# Calculated electron affinity, minimum direct gap and surface energy for films with (11-20) faces

The electron affinity, minimum direct gap and surface energy given here for 14 films with (11-20) faces are results of PBEsol calculations carried out with GPAW 26.7.0.

```
crystal         crystal structure   film  electron affinity (eV)  minimum direct gap (eV)  surface energy (J/m²)
MgO(11-20)               P6_3/mmc  5.2 Å                    2.34                    3.037                   1.25
HfZnO3(11-20)                 R3c  7.9 Å                    3.54                    2.933                   1.37
Na2HCl(11-20)                R-3m  3.7 Å                    1.33                    3.547                   0.28
ZnS(11-20)               wurtzite  9.5 Å                    3.54                    2.610                   0.49
MgZnTe2(11-20)               P3m1  6.6 Å                    3.41                    2.353                   0.32
NaBiSeS(11-20)                R3m  8.2 Å                    3.19                    1.800                   0.43
Zn2PI(11-20)                  R3m  4.0 Å                    3.29                    2.799                   0.29
MgHgSe2(11-20)                R3m  4.3 Å                    3.91                    1.966                   0.29
AlAuTe2(11-20)                R3m  4.5 Å                    3.54                    1.981                   0.08
Y2O3(11-20)                 P-3m1  3.6 Å                    1.74                    3.162                   1.30
AlInAsP(11-20)                R3m  8.2 Å                    4.14                    1.546                   0.73
ZnHgS2(11-20)                P3m1  3.9 Å                    3.87                    2.220                   0.24
AlBSbAs(11-20)               P3m1  7.5 Å                    4.32                    0.493                   0.16
MgCdTeS(11-20)                R3m  8.6 Å                    3.99                    1.816                   0.31
```

An electron affinity of 4.32 eV is calculated for AlBSbAs(11-20), the largest value in the table. The smallest, 1.33 eV, belongs to Na2HCl(11-20). Where the electron affinity is larger, the minimum direct gap is usually smaller. HfZnO3(11-20) does not follow this tendency. Compared with NaBiSeS(11-20), it has the larger electron affinity (3.54 eV against 3.19 eV), but the larger minimum direct gap (2.933 eV against 1.800 eV). The mean electron affinity is 2.54 eV for the 3 crystals that contain oxygen and 3.50 eV for all others in the table.